Table of refractive indices at 589 nm with excitons for crystals that contain carbon

This table holds calculated refractive indices at 589 nm with excitons for 11 crystals that contain carbon. The method was HSE06+BSE, run in VASP. All structures had first been relaxed with r2SCAN. Unlike the other columns, the mean atomic mass is fixed by the formula. It was not calculated.

| crystal | mean atomic mass (u) | refractive index at 589 nm, with excitons |
|---|---|---|
| LiAlC (half-Heusler) | 15.3 | 2.85 |
| SiC (zinc blende) | 20.0 | 2.75 |
| SiC (wurtzite) | 20.0 | 2.71 |
| SiC (P6_3mc) | 20.0 | 2.70 |
| GeC7 (Cm) | 19.6 | 2.65 |
| MgBeC4 (Cmmm) | 13.6 | 2.30 |
| CaMgC4 (Cmmm) | 18.7 | 2.05 |
| SrMgC4 (Cmmm) | 26.7 | 2.00 |
| BaMgC4 (Cmmm) | 34.9 | 1.98 |
| MgCN2 (P6_3/mmc) | 16.1 | 1.89 |
| CO2 (P4_12_12) | 14.7 | 1.81 |

The table shows no clear relation between the mean atomic mass and the refractive index at 589 nm with excitons.